Calculated density and mean nearest-neighbour distance for crystals that contain tin

The following table gives density and mean nearest-neighbour distance for 11 crystals that contain tin, as calculated by SIESTA at the PBEsol level. The column for mean atomic mass is computed from the formula alone.

| crystal | structure | density (g/cm³) | mean nearest-neighbour distance (Å) | mean atomic mass (u) |
|---|---|---|---|---|
| Sr2Li2AlSn | P6_3mc | 3.37 | 3.08 | 55.80 |
| ZrSiSnC | Pmn2_1 | 6.16 | 2.25 | 62.51 |
| Sn4As3 | R-3m | 6.61 | 2.82 | 99.94 |
| Pt2SiSn | Pmn2_1 | 12.97 | 2.54 | 134.24 |
| SnSiO4 | F-43m | 2.54 | 1.68 | 35.13 |
| Ni3Sn2Bi2 | C2/m | 10.31 | 2.64 | 118.78 |
| NaScSn | half-Heusler | 4.10 | 2.91 | 62.22 |
| KSn2 | cubic Laves | 4.95 | 3.38 | 92.17 |
| SiSn | Imm2 | 4.48 | 2.57 | 73.40 |
| CuAuPdSn2 | P3m1 | 10.70 | 2.68 | 120.87 |
| Rb2Sn2I3Cl3 | Pmmm | 3.73 | 3.07 | 89.54 |

Among the crystals listed, mean nearest-neighbour distance is largest for KSn2 and smallest for SnSiO4, with 3.38 Å and 1.68 Å respectively. The values of mean nearest-neighbour distance give no clear indication of density here. With mean nearest-neighbour distance values of 2.54 Å and 2.57 Å, Pt2SiSn and SiSn are close in mean nearest-neighbour distance. Their density differs clearly: 12.97 g/cm³ against 4.48 g/cm³. Whether each crystal can be synthesised is not determined by calculations of this kind, and some of them are hypothetical.